# Gold-doped crystals that contain oxygen: computed maximum atomic spin moment, maximum gap near the Fermi level and substitution energy

Calculated values of the maximum atomic spin moment, maximum gap near the Fermi level and substitution energy are reported for 15 gold-doped crystals that contain oxygen. All calculations were performed with VASP 6.6.1 at the PBEsol level.

```
crystal,crystal structure,defect,max. spin moment of an atom (μB),max. gap near the Fermi level (eV),substitution energy (eV)
HfSiO4,I4_1/amd,"Au-doped, cell of 48 atoms",0.33,3.7,14.360
Y2O3,Ia-3,"Au-doped, cell of 40 atoms",0.82,1.9,10.524
Al2O3,R-3c,"Au-doped, cell of 40 atoms",0.86,2.8,10.266
Si2N2O,Cmc2_1,"Au-doped, cell of 40 atoms",0.26,3.3,9.974
MgO,rock salt,"Au-doped, cell of 32 atoms",0.49,1.5,7.849
Mg5ZnO6,Cmmm,"Au-doped, cell of 48 atoms",0.49,1.1,7.827
MgZnO2,Pmmm,"Au-doped, cell of 48 atoms",0.45,0.6,7.541
MgScGaO4,R3m,"Au-doped, cell of 28 atoms",0.43,1.0,7.386
BeTeO4,I-4,"Au-doped, cell of 30 atoms",0.38,1.7,6.886
ZnGa2O4,spinel,"Au-doped, cell of 28 atoms",0.47,0.7,5.240
Mg3ZnO4,Cmmm,"Au-doped, cell of 32 atoms",0.49,0.8,4.942
Mg2ZnO3,P-3m1,"Au-doped, cell of 24 atoms",0.49,0.3,4.716
ScZnInO4,R3m,"Au-doped, cell of 28 atoms",0.39,0.6,4.285
MnNiHO3,Cmc2_1,"Au-doped, cell of 24 atoms",3.50,0.5,4.060
ZnN2O6,Pa-3,"Au-doped, cell of 36 atoms",0.51,1.5,4.002
```

The largest maximum gap near the Fermi level is found for Au-doped HfSiO4 (3.7 eV), the smallest for Au-doped Mg2ZnO3 (0.3 eV). A broad positive correlation between maximum gap near the Fermi level and substitution energy is observed, with a larger maximum gap near the Fermi level mostly going together with a higher substitution energy.

One counterexample is found in Au-doped ZnN2O6, whose maximum gap near the Fermi level is larger than that of Au-doped MgZnO2 (1.5 eV against 0.6 eV) while its substitution energy is lower (4.002 eV against 7.541 eV). Au-doped BeTeO4 and Au-doped Mg5ZnO6 do not follow the tendency either. With 1.7 eV against 1.1 eV, the maximum gap near the Fermi level of Au-doped BeTeO4 is larger, but its substitution energy is lower (6.886 eV against 7.827 eV). The 7 crystals that contain zinc show a mean maximum gap near the Fermi level of 0.8 eV, compared with 2.0 eV for the remaining ones.

The defect energies are calculated for neutral defects, with atoms exchanged with the pure elements.